### Summary of mean nearest-neighbour distance, formation energy and effective hole mass for crystals of space group P4mm

Listed are 9 crystals of space group P4mm with their mean nearest-neighbour distance, formation energy and effective hole mass, as calculated by r2SCAN in VASP 6.6.1. Calculations of this kind do not show whether all of these crystals can be made, and some of them exist only on paper.

| crystal | mean nearest-neighbour distance (Å) | formation energy (eV/atom) | hole mass (mₑ) |
|---|---|---|---|
| BaCd2AsP | 2.7696 | -0.6427 | 0.40 |
| Na2Mg2SbP | 2.8054 | -0.6803 | 0.50 |
| ZrSnO3 | 2.0972 | -2.6384 | 0.54 |
| NaTi2BiO6 | 1.9534 | -2.6782 | 0.56 |
| ZrTiPb2O6 | 2.0427 | -2.6715 | 0.56 |
| LaAg2BiSe2O2 | 2.5567 | -1.4790 | 0.70 |
| Rb2Li2SeS | 2.8503 | -1.3977 | 1.07 |
| SnPbBr2F2 | 2.7245 | -1.7949 | 1.23 |
| BaTiPb2O6 | 2.1240 | -2.2377 | 1.65 |

Values of the formation energy range from -2.6782 eV/atom for NaTi2BiO6 to -0.6427 eV/atom for BaCd2AsP. A higher formation energy mostly goes with a larger mean nearest-neighbour distance. The tendency does not hold for BaCd2AsP compared with Rb2Li2SeS. With formation energy values of -0.6427 eV/atom and -1.3977 eV/atom, their mean nearest-neighbour distances are 2.7696 Å and 2.8503 Å, so the mean nearest-neighbour distance of BaCd2AsP is smaller. Averaged over the 5 crystals that contain oxygen, the formation energy is -2.3410 eV/atom. For the remaining crystals the average is -1.1289 eV/atom.